Bulk modulus, lattice parameter a and elastic constant C44 for crystals of the Cu3Au type

SIESTA 5.4.2 calculations with PBEsol give the bulk modulus, lattice parameter a and elastic constant C44 listed here for 19 crystals of the Cu3Au type.

\begin{tabular}{lrrr}
\hline
crystal & bulk modulus (GPa) & a (Å) & C44 (GPa) \\
\hline
MnZn3 & 135.22 & 3.7327 & 115 \\
ScAl3 & 89.88 & 4.0711 & 76 \\
TiZn3 & 131.66 & 3.8413 & 107 \\
La3Pb & 47.51 & 5.0287 & 33 \\
Mg3Ni & 63.07 & 4.1097 & 59 \\
MnPd3 & 183.98 & 3.8523 & 102 \\
LiIn3 & 39.53 & 4.4885 & 12 \\
TiNi3 & 224.14 & 3.5441 & 138 \\
LaGa3 & 68.43 & 4.4027 & 41 \\
NaIn3 & 33.85 & 4.6470 & 15 \\
AlCu3 & 153.18 & 3.6377 & 101 \\
NaSn3 & 41.53 & 4.6959 & 14 \\
Cd3Pd & 101.52 & 4.1696 & 51 \\
LaTl3 & 50.05 & 4.8129 & 26 \\
NaZn3 & 58.08 & 4.0401 & 34 \\
GaPt3 & 250.26 & 3.8957 & 116 \\
LiAu3 & 129.56 & 3.9922 & 52 \\
LaIn3 & 57.48 & 4.7121 & 33 \\
AgPt3 & 235.97 & 3.9443 & 99 \\
\hline
\end{tabular}

The bulk modulus is highest for GaPt3, at 250.26 GPa, and lowest for NaIn3, at 33.85 GPa. A higher elastic constant C44 is mostly found in crystals whose bulk modulus is higher. Compare AgPt3 and MnZn3: the bulk modulus is higher for AgPt3 (235.97 GPa, against 135.22 GPa), but the elastic constant C44 is lower (99 GPa, against 115 GPa). AlCu3 is also an exception. Its bulk modulus is higher than that of TiZn3 (153.18 GPa against 131.66 GPa), yet its elastic constant C44 is lower (101 GPa against 107 GPa). For TiZn3 and LiAu3 the bulk modulus is close, 131.66 GPa and 129.56 GPa, while the elastic constant C44 is clearly apart, 107 GPa and 52 GPa. Going down the group, the bulk modulus decreases at every step: LaGa3 68.43 GPa, LaIn3 57.48 GPa, LaTl3 50.05 GPa. Mean bulk modulus: 43.62 GPa for the 3 crystals that contain indium, 122.75 GPa for the rest.